Here we gather the calculated Young's modulus and bulk modulus of 8 crystals that contain silver. Every value was obtained with LDA using Quantum ESPRESSO 7.5.

```
crystal	structure	Young's modulus (GPa)	bulk modulus (GPa)
Ag3AuS2	R32	20	70.45
AgCl	rock salt	25	70.01
AgBr	rock salt	35	63.81
AlInAg2Te4	I-4	46	52.86
Sc4CuAg3	Im-3m	95	104.62
Ag3Au	Cu3Au type	107	151.17
Sc4Cu3Ag	Im-3m	109	107.17
TaAgO3	cubic perovskite	253	240.75
```

On the whole, the bulk modulus and the Young's modulus rise together: where the bulk modulus is higher, the Young's modulus is mostly higher too, with some exceptions. Compare Ag3AuS2 with AlInAg2Te4: Ag3AuS2 has the higher bulk modulus, 70.45 GPa against 52.86 GPa, while its Young's modulus of 20 GPa is lower than the 46 GPa of AlInAg2Te4. The bulk modulus ranges from 52.86 GPa for AlInAg2Te4 up to 240.75 GPa for TaAgO3, so these two crystals mark the lowest and the highest bulk modulus in the table.